Calculated band gaps of crystals that contain silicon

ABINIT calculations with G0W0@PBE give the band gaps listed here for 11 crystals that contain silicon. Structures had been relaxed with r2SCAN before these calculations. The mean atomic mass is not a calculated result. It follows from the formula.

```
crystal	mean atomic mass (u)	band gap (eV)
SiGeO4 (Cmmm)	27	5.337
SiC (wurtzite)	20	3.078
SiC (zinc blende)	20	2.108
SrAlSiH (P3m1)	36	1.172
SiGe (zinc blende)	50	0.986
Si3Ge (P-4m2)	39	0.854
Si3Sn (P-4m2)	51	0.657
Si3Ge2Sn (P3m1)	58	0.610
Mg2Si (antifluorite)	26	0.608
Si2GeSn (P-4m2)	62	0.592
SiSn (wurtzite)	73	0.556
```

Where the mean atomic mass is higher, the band gap is usually smaller. An exception: SiGe has a higher mean atomic mass than Mg2Si (50 u against 26 u), while its band gap is larger (0.986 eV against 0.608 eV). Mean band gap: 0.604 eV for the 4 crystals that contain tin, 2.020 eV for the rest.